## Results for crystals that contain indium: minimum direct gap, density, minimum optical phonon frequency and maximum zone-centre phonon frequency without LO shift

The table lists the minimum direct gap, density, minimum optical phonon frequency and maximum zone-centre phonon frequency without LO shift of 6 crystals that contain indium, calculated with rev-vdW-DF2 in VASP 6.6.1.

| crystal | structure | minimum direct gap (eV) | density (g/cm³) | min. optical phonon at Γ (cm⁻¹) | max. phonon at Γ, no LO shift (cm⁻¹) |
|---|---|---|---|---|---|
| InB2N3 | R-3c | 2.2 | 4.456 | -30.6 | 1127 |
| InS | R-3m | 0.6 | 4.559 | 45.0 | 285 |
| In2SeS | P-6m2 | 0.4 | 4.984 | 18.1 | 269 |
| GaInSe2 | R3m | 0.2 | 5.222 | 43.4 | 258 |
| InSe | P-6m2 | 0.1 | 5.386 | 13.7 | 218 |
| GaInN2 | P3m1 | 0.2 | 6.452 | 103.4 | 633 |

- On the whole, the minimum direct gap is smaller where the density is higher, although the tendency is not strict.
- One departure from this is found for GaInN2 compared with InSe. The density is higher for GaInN2 (6.452 g/cm³ against 5.386 g/cm³), but the minimum direct gap is larger (0.2 eV against 0.1 eV).
- The density is highest for GaInN2, with 6.452 g/cm³, and lowest for InB2N3, with 4.456 g/cm³.

Imaginary phonon frequencies are listed as negative numbers in the table. Their presence means that the structure is not stable in this form.